I used UPET with PET-MAD-S 1.6 to calculate the elastic constant C12, longitudinal speed of sound and mean nearest-neighbour distance for 7 crystals of space group I-4. The table gives the values I obtained. The column with the mean atomic mass only depends on the formula, so it is not a calculated result.

```
crystal     mean atomic mass (u)  C12 (GPa)  longitudinal speed of sound (km/s)  mean nearest-neighbour distance (Å)
Si4PbC5                     38.0         96                                8.53                               1.9258
Si4SnC5                     29.1         85                                9.76                               1.9177
Si4GeC5                     24.5         85                               10.58                               1.8957
ZnCdSi2As4                  66.7         49                                4.92                               2.4110
YGaAg2H8                    31.9         42                                3.79                               1.8175
LiZnPTe4                    87.7         11                                2.82                               2.5345
BPO4                        17.6        -38                                7.17                               1.4752
```

In general I found that a higher longitudinal speed of sound goes together with a higher elastic constant C12, but not in every case. I noticed at least one case that does not fit. With 7.17 km/s, the longitudinal speed of sound of BPO4 is higher than the 3.79 km/s of YGaAg2H8, but the elastic constant C12 of BPO4 is lower, at -38 GPa against 42 GPa. Whether all of these crystals can be made is not something calculations of this kind can show, and some are known only on paper.